Below, 19 niobium-doped crystals are listed together with their substitution energy and distance to the site's neighbours. All values were computed in the unnamed code with r2SCAN.

```
crystal    crystal structure                                                                defect  substitution energy (eV)  mean distance to neighbours (Å)
WSi2                  I4/mmm                                            Nb-doped, cell of 48 atoms                     2.728                           2.6807
Hf3TiO8                P-43m                                            Nb-doped, cell of 48 atoms                     2.411                           1.9705
ZrHfSbAs              P6_3mc                                            Nb-doped, cell of 32 atoms                     1.573                           2.7858
ScInCu              P6_3/mmc                                            Nb-doped, cell of 36 atoms                     1.240                           3.0179
ZrB2                  P6/mmm                                            Nb-doped, cell of 24 atoms                     0.923                           2.5177
Hf4TiC5                 R-3m                                            Nb-doped, cell of 30 atoms                     0.561                           2.2635
W3MoO12                   P4                                            Nb-doped, cell of 32 atoms                     0.447                           1.9224
V5Mo                   P-3m1                                            Nb-doped, cell of 36 atoms                     0.305                           2.6505
V3Pt                   Pm-3n                                            Nb-doped, cell of 32 atoms                     0.302                           2.8276
TiTaC                   Imma                                            Nb-doped, cell of 24 atoms                     0.289                           2.1960
TiTa3C4                 Pmmm                                            Nb-doped, cell of 32 atoms                     0.109                           2.2424
Ti6Ga2C               P4/mmm                                            Nb-doped, cell of 36 atoms                     0.048                           2.8663
VIr                   P4/mmm                                            Nb-doped, cell of 32 atoms                     0.030                           2.7573
ZrVN2                  P-3m1  Nb-doped, −4.5% biaxial strain in the (0001) plane, cell of 36 atoms                    -0.075                           2.2712
RuMo                 WC type                                            Nb-doped, cell of 36 atoms                    -0.084                           2.7700
Ti2TaVSi4               Pmm2                                            Nb-doped, cell of 32 atoms                    -0.199                           2.8141
TiWSiGe                 Pmm2                                            Nb-doped, cell of 32 atoms                    -0.821                           2.8424
WSiC2                 P6_3mc                                            Nb-doped, cell of 32 atoms                    -0.924                           2.1268
IrWO5                   Amm2                                            Nb-doped, cell of 28 atoms                    -2.035                           1.9834
```

With 3.0179 Å, Nb-doped ScInCu has the largest distance to the site's neighbours of all entries, whereas the distance to the site's neighbours of Nb-doped W3MoO12, 1.9224 Å, is the smallest. Neither a rising nor a falling trend of the distance to the site's neighbours with the substitution energy can be identified in these data. The mean distance to the site's neighbours is 1.9588 Å for the 3 crystals that contain oxygen and 2.6019 Å for all other crystals in the table.

All defects considered are neutral. Their energies are given for exchange of atoms with the pure elements.